Work function and maximum atomic spin moment for films with (010) faces

The work function and maximum atomic spin moment below were calculated for 7 films with (010) faces with PBE, using GPAW 26.7.0.

\begin{tabular}{lrrrr}
\hline
crystal & crystal structure & film & work function (eV) & max. spin moment of an atom (μB) \\
\hline
TiTaO4(010) & Cmmm & 6.8 Å & 3.98 & 0.7 \\
TiPtSi2(010) & – & 7 Å, Ti at the surface & 4.00 & 0.1 \\
TiMoSi2(010) & – & 8 Å, Mo at the surface & 4.20 & 0.1 \\
CoCuAg(010) & P2\_1/m & 4.0 Å & 4.21 & 1.9 \\
FeNiB2(010) & Amm2 & 5.8 Å & 4.69 & 2.0 \\
VO2(010) & Pnma & 3.9 Å & 5.01 & 1.0 \\
Mn2WB4(010) & Immm & 7.7 Å & 5.04 & 2.7 \\
\hline
\end{tabular}

With almost equal work functions, 5.01 eV and 5.04 eV, VO2(010) and Mn2WB4(010) still differ clearly in maximum atomic spin moment: 1.0 μB against 2.7 μB. A larger work function tends to go with a larger maximum atomic spin moment. Against this tendency, the work function of TiMoSi2(010) exceeds that of TiTaO4(010) (4.20 eV against 3.98 eV), while its maximum atomic spin moment is smaller: 0.1 μB against 0.7 μB.